Sheets that contain selenium and their calculated minimum direct gap, effective hole mass and effective electron mass

The table gives the minimum direct gap, effective hole mass and effective electron mass calculated for 9 sheets that contain selenium. The calculations were performed with CP2K 2026.2 at the LDA level. The atomic positions and cell parameters had been optimized with PBE+D3(BJ) before these calculations were performed.

| crystal | form | minimum direct gap (eV) | hole mass (mₑ) | electron mass (mₑ) |
|---|---|---|---|---|
| GaIn5Se5S | single layer | 1.62 | 3.2 | 0.2 |
| ZnCd3Se4 | 5 layers | 0.76 | 0.2 | 0.1 |
| GaSe | single layer | 1.97 | 3.0 | 0.1 |
| Ga2In4Se5S | 2 layers | 1.02 | 2.4 | 0.2 |
| As2Se3 | 3 layers | 1.05 | 0.4 | 0.5 |
| In6TeSe4S | single layer | 1.39 | 0.3 | 0.2 |
| In2SeS | 3 layers | 0.79 | 1.7 | 0.1 |
| MoSe2 | 2 layers | 1.54 | 1.1 | 0.7 |
| Zr2Se3S3 | single layer | 0.45 | 0.2 | 0.4 |

A larger minimum direct gap is generally accompanied by a larger effective hole mass, although the trend is not strict. An exception is found for In6TeSe4S and In2SeS. The minimum direct gap of In6TeSe4S is larger (1.39 eV against 0.79 eV), yet its effective hole mass is smaller (0.3 mₑ against 1.7 mₑ). Averaged over the 3 crystals that contain gallium, the minimum direct gap is 1.54 eV. For the rest of the table, the average is 1.00 eV. The smallest minimum direct gap is obtained for Zr2Se3S3, with 0.45 eV, and the largest for GaSe, with 1.97 eV.